For 13 crystals of two elements, the density of states near the Fermi level, maximum atomic spin moment and degree of spin polarisation near the Fermi level were calculated with LDA using CP2K 2026.2, and the results are collected below. The crystal structures were relaxed with PBE before these calculations. The mean atomic mass needs no calculation, since the formula alone fixes it.

```
crystal   structure  DOS within 0.2 eV of the Fermi level (states/eV per atom)  max. spin moment of an atom (μB)  degree of spin polarisation (%)  mean atomic mass (u)
Cr3Se4         C2/m                                                      0.329                              3.72                             85.4                    67
FeSb2          Pnnm                                                      0.898                              1.27                             74.3                   100
Fe3Ni    Cu3Au type                                                      1.139                              2.68                             70.9                    57
Fe5Ni          Cmmm                                                      0.770                              2.70                             61.0                    56
FePb          P2_13                                                      1.021                              2.82                             58.9                   132
Fe5Cu3       I4/mmm                                                      0.826                              2.68                             57.8                    59
FeSi       P6_3/mmc                                                      1.000                              1.79                             53.9                    42
FeNi         P4/mmm                                                      0.641                              2.77                             52.1                    57
Fe4N          P-43m                                                      1.063                              2.28                             51.2                    47
MnGa          P2_13                                                      0.851                              3.02                             43.0                    62
MnZn3    Cu3Au type                                                      0.569                              3.15                             34.8                    63
CrAs      NiAs type                                                      0.596                              2.78                             33.8                    63
MnAs      NiAs type                                                      0.627                              3.28                             15.9                    65
```

Of all the crystals listed, Cr3Se4 comes out with the largest maximum atomic spin moment (3.72 μB), while FeSb2 has the smallest (1.27 μB). In general, where the density of states near the Fermi level is higher, the maximum atomic spin moment is smaller, with some exceptions. FePb does not fit this tendency. Its density of states near the Fermi level is higher than that of Fe5Cu3 (1.021 states/eV per atom against 0.826 states/eV per atom), yet its maximum atomic spin moment is larger (2.82 μB against 2.68 μB). For the 8 crystals that contain iron, the mean maximum atomic spin moment is 2.37 μB, while the other crystals average 3.19 μB.